### Comparison of density of states near the Fermi level, mean nearest-neighbour distance, formation energy and density across crystals that contain ruthenium

For 16 crystals that contain ruthenium, the density of states near the Fermi level, mean nearest-neighbour distance, formation energy and density were calculated with PBE in SIESTA. The results follow.

| crystal | structure | DOS within 0.2 eV of the Fermi level (states/eV per atom) | mean nearest-neighbour distance (Å) | formation energy (eV/atom) | density (g/cm³) |
|---|---|---|---|---|---|
| NbRu | R-3m | 1.310 | 2.78 | 0.06 | 10.0 |
| PtRhRu2 | P3m1 | 1.316 | 2.68 | 0.03 | 14.4 |
| CoRu2W | P4/mmm | 0.874 | 2.67 | -0.01 | 13.6 |
| AlAgPtRu2 | I4mm | 1.201 | 2.65 | -0.02 | 11.8 |
| Cu2AgRu | P3m1 | 0.841 | 2.61 | 0.30 | 9.9 |
| NiIrRu2 | Pmm2 | 1.281 | 2.61 | 0.05 | 14.1 |
| IrRuSi2 | P4/mmm | 0.675 | 2.57 | -0.48 | 11.0 |
| Ti2TaRuSi4 | Pmmm | 0.650 | 2.54 | -0.40 | 6.9 |
| Pt5RuSiGe2 | Pm | 0.573 | 2.46 | -0.33 | 14.8 |
| CoPdRuSi6 | I4mm | 0.412 | 2.39 | -0.30 | 5.4 |
| Ni3RuSi4 | Pm | 0.232 | 2.33 | -0.53 | 6.4 |
| CoNi2RuSi4 | Pm | 0.397 | 2.33 | -0.51 | 6.4 |
| Ba2NbRuO6 | Fm-3m | 0.344 | 2.19 | -2.62 | 6.9 |
| HfTiNbRuN4 | P2/m | 0.790 | 2.17 | -1.15 | 9.3 |
| RuMoN2 | Pnnm | 0.786 | 2.16 | -0.09 | 9.3 |
| RuO2 | I4_1/amd | 0.685 | 1.99 | -0.87 | 6.0 |

Where the formation energy is higher, the density of states near the Fermi level is mostly higher too. CoPdRuSi6 and HfTiNbRuN4 depart from this. CoPdRuSi6 has the higher formation energy (-0.30 eV/atom against -1.15 eV/atom), yet its density of states near the Fermi level is lower (0.412 states/eV per atom against 0.790 states/eV per atom). Crystals that contain silicon, 6 in number, show a mean density of states near the Fermi level of 0.490 states/eV per atom, while the others show 0.943 states/eV per atom.